## Density of states near the Fermi level, change in volume per atom and distance to the site's neighbours of point defects in crystals that contain copper

Here we look at 14 point defects in crystals that contain copper. Their density of states near the Fermi level, change in volume per atom and distance to the site's neighbours were calculated with PBE in the unnamed code and are given in the table.

```
crystal      crystal structure                      defect  DOS within 0.4 eV of the Fermi level (states/eV per atom)  change in volume (%)  mean distance to neighbours (Å)
Co3Cu3Se2S4               P3m1  Zn-doped, cell of 36 atoms                                                      0.676                 2.152                             2.38
MgCu5S6                     Cm                      20% Al                                                      0.623                 2.558                             2.30
NiCu3                    Fm-3m  Fe-doped, cell of 32 atoms                                                      0.574                 0.510                             2.49
Cu3SbSe4                 I-42m   I-doped, cell of 32 atoms                                                      0.462                 1.970                             2.81
Cu3PtSn4                  P2/m                    8.33% Zn                                                      0.375                 0.833                             2.76
Cu2AuSn3                    Cm                    8.33% Pb                                                      0.362                 0.847                             2.86
CuAgSn                  I4/mmm                      25% Au                                                      0.349                 3.585                             2.91
Al4Cu15                 P4/mmm                    6.67% Li                                                      0.313                 0.477                             2.63
Cu5Au2Pd                P4/mmm                    12.5% Hg                                                      0.292                 0.658                             2.72
LaCu2Ge2                I4/mmm                      25% Si                                                      0.289                -1.685                             2.41
La2CuO4                   Cmce                     12.5% N                                                      0.285                -0.949                             1.88
CuAg11Sn4                 Fmm2  As-doped, cell of 32 atoms                                                      0.277                -0.785                             2.98
SrCu4As2                  R-3m   S-doped, cell of 28 atoms                                                      0.234                -0.638                             2.43
Cu2Se                     Cmcm                    12.5% As                                                      0.136                -0.301                             2.35
```

- Of the crystals in the table, CuAgSn with 25% Au has the largest change in volume per atom, at 3.585 %, and LaCu2Ge2 with 25% Si has the smallest change in volume per atom, at -1.685 %.
- The change in volume per atom and the density of states near the Fermi level mostly rise together here.
- Not every pair fits. CuAgSn with 25% Au has a change in volume per atom of 3.585 % and Fe-doped NiCu3 one of 0.510 %, so the change in volume per atom of CuAgSn with 25% Au is larger, but the density of states near the Fermi level of CuAgSn with 25% Au is lower: 0.349 states/eV per atom, compared with 0.574 states/eV per atom for Fe-doped NiCu3.
- The tendency does not hold for Cu2Se with 12.5% As and LaCu2Ge2 with 25% Si either. The change in volume per atom is larger for Cu2Se with 12.5% As (-0.301 %) than for LaCu2Ge2 with 25% Si (-1.685 %), but the density of states near the Fermi level of Cu2Se with 12.5% As is lower, 0.136 states/eV per atom as opposed to 0.289 states/eV per atom.